### Calculated ionisation energy, electron affinity and minimum direct gap of films that contain oxygen

Listed below are the ionisation energy, electron affinity and minimum direct gap of 7 films that contain oxygen. All values are calculated, with PBEsol as the method and Quantum ESPRESSO 7.5 as the program. Before the present calculations, r2SCAN had been used to relax the crystal structures.

\begin{tabular}{lrrrrr}
\hline
crystal & crystal structure & film & ionisation energy (eV) & electron affinity (eV) & minimum direct gap (eV) \\
\hline
HfSiO4(010) & Cmmm & 16.4 Å & 7.0 & 5.50 & 1.513 \\
TiO2(010) & Pbcn & 11.2 Å & 7.1 & 4.49 & 2.632 \\
SiO2(110) & C222\_1 & 8.8 Å & 7.0 & 4.25 & 2.791 \\
NaNO2(110) & Imm2 & 15.2 Å & 5.7 & 3.33 & 2.393 \\
Al2O3(100) & C2/m & 5.8 Å & 7.0 & 2.65 & 4.396 \\
NaCNO(11-20) & R3m & 8.6 Å & 6.1 & 1.61 & 4.535 \\
Li2O(111) & antifluorite & 13.2 Å & 4.0 & 0.91 & 3.055 \\
\hline
\end{tabular}

At the upper end of the range, HfSiO4(010) reaches an electron affinity of 5.50 eV. At the lower end stands Li2O(111), with 0.91 eV. Crystals with a larger minimum direct gap tend to have a smaller electron affinity, although the relation is not strict. TiO2(010) and NaNO2(110) form an exception: the larger minimum direct gap belongs to TiO2(010) (2.632 eV, compared with 2.393 eV), whereas its electron affinity (4.49 eV) is larger than that of NaNO2(110) (3.33 eV).